Electron affinity and minimum direct gap of films that contain nitrogen

This table holds calculated values of electron affinity and minimum direct gap for 11 films that contain nitrogen. The calculations used LDA and were run in SIESTA 5.4.2. Structures used here come from earlier relaxations with PBE.

```
crystal         crystal structure    film  electron affinity (eV)  minimum direct gap (eV)
CaCN2(11-20)                 R-3m   5.6 Å                     1.5                     3.03
MgSiN2(110)                 I-42d   9.8 Å                     2.8                     2.80
ScB2N3(110)                  C2/m   7.6 Å                     3.0                     2.15
Si3N4(0001)                P6_3/m   4.4 Å                     4.9                     1.25
MgHf2IN3(110)              P4/mmm   4.5 Å                     3.9                     0.90
Nb3N5(001)                   Cmcm  10.3 Å                     4.1                     0.89
InAlN2(11-20)                P3m1   5.0 Å                     4.6                     0.65
Al2GaInN4(100)                I-4  11.5 Å                     4.5                     0.58
Sc2AlInN4(010)               C2/m   6.4 Å                     3.6                     0.47
Sc2InN3(001)                 Immm  14.5 Å                     3.4                     0.31
YScN2(110)                 P4/mmm   4.7 Å                     2.7                     0.28
```

Sorting the crystals by minimum direct gap gives no recognizable pattern in the electron affinity.